**The formation energy and lattice parameter a of crystals of the CsCl type from calculation**

Each row of the table is one of 9 crystals of the CsCl type. The columns give the formation energy and lattice parameter a. All entries were obtained with PET-MAD-S 1.6 in UPET.

```
crystal,formation energy (eV/atom),a (Å)
CuPd,-0.129,2.9808
ScRu,-0.570,3.1949
TaMo,-0.210,3.2261
ZrRu,-0.728,3.2704
NaPb,-0.225,3.7936
CsH,-0.233,3.8190
LaTe,-1.585,3.9474
KBr,-2.045,3.9848
RbBr,-2.075,4.1390
```

CuPd has the highest formation energy of the table, −0.129 eV/atom. RbBr has the lowest, −2.075 eV/atom. Where the formation energy is higher, the lattice parameter a is mostly smaller. An exception appears with NaPb and ScRu. With −0.225 eV/atom, NaPb has the higher formation energy, while ScRu has −0.570 eV/atom. The lattice parameter a of NaPb, 3.7936 Å, is larger than the 3.1949 Å of ScRu.